Properties of crystals that contain aluminium: volume per atom and net spin moment per atom

Listed here are 10 crystals that contain aluminium with their volume per atom and net spin moment per atom. The values were calculated with rVV10, using the unnamed code. The mean atomic mass requires no calculation beyond the formula itself.

```
crystal        structure  volume per atom (Å³)  mean atomic mass (u)  net moment per atom (μB)
MnAlCl2O2           Pmm2                15.767                    31                     0.667
MnCrAl2Cl4O4        Fmm2                15.682                    31                     0.583
CrAlCl2O2           Pmm2                15.600                    30                     0.500
Al2Co          CdI2 type                13.668                    38                     0.169
Al2CoAg           P4/mmm                14.264                    55                     0.135
TiAlI6                R3                35.783                   105                     0.125
TiAl2GaSb4         P-4m2                30.983                    82                     0.125
TiAl2GaAs4         P-4m2                24.296                    59                     0.124
TiAl2GaSb2As2       Pmm2                27.497                    71                     0.123
TiAl2GaSb2As2      P-4m2                27.424                    71                     0.123
```

With a net spin moment per atom of 0.125 μB, TiAlI6 nearly matches TiAl2GaSb2As2 (P-4m2) (0.123 μB). Its mean atomic mass of 105 u, however, is clearly different from the 71 u of TiAl2GaSb2As2 (P-4m2). A larger net spin moment per atom generally goes with a lower mean atomic mass in this table, with some exceptions. Compared with TiAl2GaSb2As2 (Pmm2), TiAlI6 has the larger net spin moment per atom (0.125 μB against 0.123 μB) and yet the higher mean atomic mass (105 u against 71 u). Averaged over the 3 crystals that contain chlorine, the net spin moment per atom is 0.583 μB. The remaining crystals average 0.132 μB.